The table lists density of states near the Fermi level, mean nearest-neighbour distance and work function for 16 films that contain nickel. All values were calculated with r2SCAN in the unnamed code.

| crystal | crystal structure | film | DOS within 0.2 eV of the Fermi level (states/eV per atom) | mean nearest-neighbour distance (Å) | work function (eV) |
|---|---|---|---|---|---|
| Ni3Si(311) | Cu3Au type | 4.2 Å | 0.901 | 2.239 | 4.904 |
| NbNi4P2(001) | P4_2/mnm | 8.8 Å | 0.736 | 2.257 | 4.702 |
| Ni3PdSi4(001) | – | 11 Å, Pd at the surface | 0.297 | 2.277 | 4.581 |
| CoNiSi4(11-20) | – | 9 Å, Co at the surface | 0.358 | 2.289 | 5.068 |
| NiSi(001) | P2_13 | 11.3 Å | 0.313 | 2.307 | 4.787 |
| Ni8PtSi2Ge(010) | – | 10 Å, Pt at the surface | 0.685 | 2.309 | 4.855 |
| CoNiSiGe(001) | – | 9 Å, Co at the surface | 0.423 | 2.309 | 4.539 |
| NiGe(001) | Pnma | 11.5 Å | 0.425 | 2.333 | 4.526 |
| FeNi3(311) | Cu3Au type | 4.2 Å | 0.699 | 2.341 | 4.600 |
| Al5Ni2Cu3(010) | Cm | 4.0 Å | 0.469 | 2.413 | 4.619 |
| Ti2NiIrGe2(100) | Pmn2_1 | 5.8 Å | 0.566 | 2.451 | 4.582 |
| MnGaNi2(100) | – | 8 Å, Mn at the surface | 0.565 | 2.465 | 4.472 |
| Al2NiCu(110) | P4/mmm | 6.1 Å | 0.397 | 2.469 | 4.809 |
| LaNiSi(100) | I4_1md | 6.3 Å | 0.764 | 2.525 | 3.441 |
| InNiAg(100) | I4mm | 6.3 Å | 0.588 | 2.593 | 4.242 |
| ThNi(100) | Pnma | 6.9 Å | 0.901 | 2.691 | 2.607 |

NiSi(001) and Ni8PtSi2Ge(010) have nearly the same mean nearest-neighbour distance, 2.307 Å and 2.309 Å. Their density of states near the Fermi level differs clearly, 0.313 states/eV per atom against 0.685 states/eV per atom. Here the mean nearest-neighbour distance of a crystal does not help to predict its density of states near the Fermi level.